### Results for crystals that contain selenium: minimum direct gaps

The table below lists the minimum direct gaps of 16 crystals that contain selenium, which I calculated with r2SCAN in VASP 6.6.1. Before these runs, the structures had already been relaxed with PBE. The mean atomic mass was not a result of the calculations but followed from the formula.

| crystal | minimum direct gap (eV) | mean atomic mass (u) |
|---|---|---|
| CaTiSeO2 (P3m1) | 1.62 | 39.78 |
| Al2SeS (Pmn2_1) | 2.07 | 41.25 |
| Mg3ZnSe2S2 (I4/mmm) | 1.71 | 45.04 |
| K5NaSe3 (P-62m) | 1.61 | 50.60 |
| CoCuSeO (R3m) | 1.17 | 54.36 |
| Mg5TeSe4 (I-4m2) | 2.60 | 56.50 |
| Zn5Se3S2 (I-4m2) | 1.95 | 62.79 |
| Zn4CdSe4S (R3m) | 1.24 | 72.19 |
| Cd2SeS (P3m1) | 1.05 | 83.96 |
| Mg3PbTe2Se2 (R3m) | 1.87 | 86.66 |
| Cd3Se2S (Imm2) | 1.07 | 87.87 |
| Ge2TeSe (R-3m) | 0.40 | 87.96 |
| GeSnSb4Se8 (Cm) | 0.37 | 93.58 |
| Cd5PbSe6 (P3m1) | 1.23 | 103.59 |
| Pb3TeSe2 (C2/m) | 0.84 | 151.19 |
| Pb3Te2Se (P-3m1) | 0.99 | 159.30 |

Of all the crystals in the table, Mg5TeSe4 came out with the largest minimum direct gap, 2.60 eV, while GeSnSb4Se8 came out with the smallest minimum direct gap, 0.37 eV. There was a general tendency for a larger minimum direct gap to go with a lower mean atomic mass. Mg5TeSe4 and CaTiSeO2 did not fit this. The minimum direct gap of Mg5TeSe4 was larger (2.60 eV against 1.62 eV), but its mean atomic mass was higher, 56.50 u against 39.78 u. Averaged over the 3 crystals that contain magnesium, the minimum direct gap was 2.06 eV. For the others the mean was 1.20 eV. Some of these crystals exist only on paper, and calculations like these did not tell whether all of them can be made.